## Formation energy and lattice parameter c in crystals of space group Pmc2_1 that contain nitrogen from calculations

The table below gives the formation energy and lattice parameter c for 13 crystals of space group Pmc2_1 that contain nitrogen. All numbers come from PBEsol calculations run in VASP 6.6.1.

| crystal | formation energy (eV/atom) | c (Å) |
|---|---|---|
| AlGaAsN | −0.50 | 5.792 |
| SrTaNO2 | −2.52 | 5.744 |
| Al2PN | −0.87 | 5.615 |
| ScInN2 | −0.89 | 5.476 |
| GaInN2 | −0.30 | 5.451 |
| InAlN2 | −0.74 | 5.376 |
| ZnAlNO | −1.57 | 5.102 |
| GaAlN2 | −1.07 | 5.097 |
| AlBAsN | −0.47 | 5.053 |
| SiGeSn2N4 | −0.33 | 4.998 |
| MgAlNO | −2.04 | 4.929 |
| ScBN2 | −1.17 | 4.520 |
| ScAlN2 | −1.60 | 4.513 |

GaInN2 has a formation energy of −0.30 eV/atom. This is the highest formation energy in the table. SrTaNO2 has the lowest formation energy, at −2.52 eV/atom. In this table, the formation energy and the lattice parameter c are not clearly related.